For 14 crystals that contain sulfur, the effective electron mass and band gap were calculated with PW91, using GPAW 26.7.0, and the results are collected in the following table. The crystal structures had been relaxed with PBE before these calculations. The mean atomic mass follows from the formula and is therefore not a calculated result.

| crystal | structure | electron mass (mₑ) | mean atomic mass (u) | band gap (eV) |
|---|---|---|---|---|
| Mg2Zn2SeS3 | Amm2 | 0.195 | 44.3 | 2.074 |
| Cd2TeS | Cm | 0.065 | 96.1 | 0.412 |
| Al6Cd4SO12 | I-43m | 0.379 | 36.3 | 2.714 |
| Mg4Al6SO12 | I-43m | 0.393 | 21.0 | 4.086 |
| HgPbS2 | P3m1 | 0.182 | 118.0 | 0.629 |
| InTl2SbS4 | P-42m | 0.407 | 96.7 | 0.953 |
| RbAgS | I4/mmm | 0.478 | 75.1 | 1.725 |
| HfSnS4 | Pc | 0.529 | 70.9 | 0.386 |
| Ag4SeS | Amm2 | 0.277 | 90.4 | 0.695 |
| Zn6Te4SeS | C222 | 0.088 | 84.5 | 0.963 |
| Zn6TeSO4 | Cm | 0.123 | 51.3 | 0.918 |
| SrAgAsS3 | Cc | 0.679 | 61.1 | 1.962 |
| WSBr | F-43m | 0.719 | 98.6 | 0.947 |
| Ca4Al6SO12 | I-43m | 0.441 | 23.8 | 3.739 |

WSBr shows the largest effective electron mass in the table (0.719 mₑ), while the smallest belongs to Cd2TeS (0.065 mₑ). Knowing the band gap of a crystal in this table does not allow a reliable estimate of its effective electron mass. InTl2SbS4 (band gap 0.953 eV, effective electron mass 0.407 mₑ) and Zn6Te4SeS (band gap 0.963 eV, effective electron mass 0.088 mₑ) agree closely in the first property and differ clearly in the second. Of the crystals in the table, 3 contain tellurium. Their mean effective electron mass is 0.092 mₑ, and that of the others 0.425 mₑ. Whether all of these crystals can actually be made is not shown by calculations of this kind, and some of them exist only on paper.